Values of volume per atom and maximum atomic spin moment in a set of crystals that contain bismuth

The table lists the volume per atom and maximum atomic spin moment of 12 crystals that contain bismuth, calculated with PBE+U in VASP. The mean atomic mass was obtained from the formula of each crystal, not calculated.

| crystal | volume per atom (Å³) | max. spin moment of an atom (μB) | mean atomic mass (u) |
|---|---|---|---|
| Gd3Hf2AuBi3 (P6_3/mcm) | 26.0 | 6.98 | 184 |
| FeBiO2F2 (C2/c) | 14.5 | 4.35 | 56 |
| CrFeBi2O6 (R3) | 12.7 | 4.28 | 62 |
| Cs2Fe2Bi2O7 (P-3m1) | 22.8 | 4.17 | 70 |
| SrCr3Bi4O12 (Im-3) | 14.4 | 3.61 | 64 |
| CrCoBi2O6 (P-1) | 12.5 | 3.04 | 62 |
| Li2Cr3BiO8 (R-3m) | 11.6 | 2.94 | 36 |
| Cr3BiF12 (Im-3m) | 16.9 | 2.91 | 37 |
| Na3Ni2BiO6 (C2/m) | 11.8 | 1.78 | 41 |
| Li4Ni3BiO8 (R-3m) | 9.8 | 1.68 | 34 |
| V2BiSbO8 (Imm2) | 12.4 | 1.17 | 47 |
| CaV2Bi2O9 (Aea2) | 12.9 | 0.00 | 50 |

Li4Ni3BiO8 sits at the bottom of the volume per atom range with 9.8 Å³, and Gd3Hf2AuBi3 at the top with 26.0 Å³. Crystals with a larger volume per atom tend to have a higher mean atomic mass as well. Exceptions exist. One is Cr3BiF12, whose volume per atom of 16.9 Å³ is larger than the 12.5 Å³ of CrCoBi2O6, while its mean atomic mass of 37 u is lower than the 62 u of CrCoBi2O6.